Calculated formation energy, density of states near the Fermi level and Fermi velocity of crystals of space group Imm2

The table below collects the calculated formation energy, density of states near the Fermi level and Fermi velocity of 9 crystals of space group Imm2, obtained with r2SCAN in GPAW. Mean atomic masses are taken from the formula rather than from the calculations.

```json
[
  {"crystal": "TiTaN2", "formation energy (eV/atom)": -1.434, "DOS within 0.2 eV of the Fermi level (states/eV per atom)": 0.664, "mean atomic mass (u)": 64.21, "mean Fermi velocity (×10⁵ m/s)": 2.444},
  {"crystal": "Ti2SeS", "formation energy (eV/atom)": -1.450, "DOS within 0.2 eV of the Fermi level (states/eV per atom)": 0.174, "mean atomic mass (u)": 51.69, "mean Fermi velocity (×10⁵ m/s)": 2.474},
  {"crystal": "TaCrN2", "formation energy (eV/atom)": -0.853, "DOS within 0.2 eV of the Fermi level (states/eV per atom)": 0.520, "mean atomic mass (u)": 65.24, "mean Fermi velocity (×10⁵ m/s)": 2.758},
  {"crystal": "TiMoP2", "formation energy (eV/atom)": -0.983, "DOS within 0.2 eV of the Fermi level (states/eV per atom)": 0.206, "mean atomic mass (u)": 51.44, "mean Fermi velocity (×10⁵ m/s)": 2.799},
  {"crystal": "Hf2GeC", "formation energy (eV/atom)": -0.187, "DOS within 0.2 eV of the Fermi level (states/eV per atom)": 0.671, "mean atomic mass (u)": 110.41, "mean Fermi velocity (×10⁵ m/s)": 3.419},
  {"crystal": "Nb2CN", "formation energy (eV/atom)": -0.837, "DOS within 0.2 eV of the Fermi level (states/eV per atom)": 0.502, "mean atomic mass (u)": 52.96, "mean Fermi velocity (×10⁵ m/s)": 3.516},
  {"crystal": "TaMoN2", "formation energy (eV/atom)": -0.889, "DOS within 0.2 eV of the Fermi level (states/eV per atom)": 0.343, "mean atomic mass (u)": 76.23, "mean Fermi velocity (×10⁵ m/s)": 4.982},
  {"crystal": "TaWN2", "formation energy (eV/atom)": -0.761, "DOS within 0.2 eV of the Fermi level (states/eV per atom)": 0.339, "mean atomic mass (u)": 98.20, "mean Fermi velocity (×10⁵ m/s)": 5.523},
  {"crystal": "Ag3Sn", "formation energy (eV/atom)": 0.062, "DOS within 0.2 eV of the Fermi level (states/eV per atom)": 0.270, "mean atomic mass (u)": 110.58, "mean Fermi velocity (×10⁵ m/s)": 10.520}
]
```

Between TiTaN2 and Ag3Sn lies the full spread in Fermi velocity, from 2.444 ×10⁵ m/s to 10.520 ×10⁵ m/s. Crystals with a higher Fermi velocity mostly have a higher formation energy as well. Against this tendency, TaMoN2 has a higher Fermi velocity than Hf2GeC (4.982 ×10⁵ m/s against 3.419 ×10⁵ m/s) but a lower formation energy (-0.889 eV/atom against -0.187 eV/atom).